For this exercise we calculated the maximum atomic spin moment and gap between filled and empty levels of 10 point defects in crystals that contain oxygen with RPBE, using VASP 6.6.1, and collected the results in the table. Keep in mind that the geometries come from a PBE relaxation carried out beforehand.

| crystal | crystal structure | defect | max. spin moment of an atom (μB) | gap between filled and empty levels (eV) |
|---|---|---|---|---|
| SiO2 | P4_12_12 | Si vacancy, cell of 23 atoms | 0.77 | 0.753 |
| SiGe2PbO8 | C2 | 12.5% N | 0.63 | 1.265 |
| Al3InO6 | R3 | 16.7% N | 0.52 | 0.419 |
| Zr2SiGeO8 | I-4 | Zr vacancy (site 1 of 2), cell of 23 atoms | 0.50 | 0.025 |
| Be2Al3GaO8 | Pm | Cd-doped, cell of 42 atoms | 0.46 | 0.000 |
| ScIn3O6 | R3 | In vacancy (site 1 of 3), cell of 29 atoms | 0.46 | 0.000 |
| Ba2ScTaO6 | Amm2 | 8.33% P | 0.31 | 0.000 |
| AlGa3O6 | Cm | Pb-doped, cell of 30 atoms | 0.19 | 0.000 |
| Si2GeO6 | C2 | In-doped, cell of 36 atoms | 0.17 | 0.042 |
| KSbO3 | R-3 | Sn-doped, cell of 40 atoms | 0.11 | 0.000 |

Crystals with a larger maximum atomic spin moment mostly have a larger gap between filled and empty levels as well, although this is a tendency rather than a strict rule. Cd-doped Be2Al3GaO8 and In-doped Si2GeO6 go against this. The maximum atomic spin moment is larger for Cd-doped Be2Al3GaO8 (0.46 μB) than for In-doped Si2GeO6 (0.17 μB), whereas the gap between filled and empty levels of Cd-doped Be2Al3GaO8, 0.000 eV, is smaller than that of In-doped Si2GeO6, 0.042 eV. Averaged over the 4 crystals that contain silicon, the gap between filled and empty levels is 0.521 eV. For the remaining crystals the average is 0.070 eV.